The table below lists volume per atom, formation energy, maximum zone-centre phonon frequency without LO shift and minimum optical phonon frequency for 7 crystals that contain tin. All values were calculated with MACE-MPA-0 in MACE.

| crystal | structure | volume per atom (Å³) | formation energy (eV/atom) | max. phonon at Γ, no LO shift (cm⁻¹) | min. optical phonon at Γ (cm⁻¹) |
|---|---|---|---|---|---|
| VFe2Sn | Ama2 | 14.34 | 0.04 | 225.71 | 32.54 |
| Cu5Sn | R32 | 13.60 | 0.02 | 219.57 | 79.15 |
| V3Sn | Pm-3n | 15.29 | -0.06 | 201.38 | 24.63 |
| NiCu2Sn | Pmn2_1 | 13.82 | -0.06 | 205.69 | 85.97 |
| NiSn | NiAs type | 17.66 | -0.25 | 233.01 | 132.33 |
| NbSnS4 | Cmmm | 22.48 | -0.52 | 337.75 | -59.37 |
| HfTiSnPbO6 | F-43m | 13.30 | -2.52 | 791.14 | -168.02 |

The highest maximum zone-centre phonon frequency without LO shift belongs to HfTiSnPbO6, with 791.14 cm⁻¹. The lowest belongs to V3Sn, with 201.38 cm⁻¹. Formation energy and maximum zone-centre phonon frequency without LO shift mostly move in opposite directions. Where the formation energy is higher, the maximum zone-centre phonon frequency without LO shift is usually lower. Against this, VFe2Sn has a higher formation energy than V3Sn (0.04 eV/atom against -0.06 eV/atom). Its maximum zone-centre phonon frequency without LO shift, 225.71 cm⁻¹, is higher than that of V3Sn, 201.38 cm⁻¹. The phonon frequencies are listed in the table. Imaginary frequencies appear there with a negative sign. A structure with such a frequency is not stable in this form.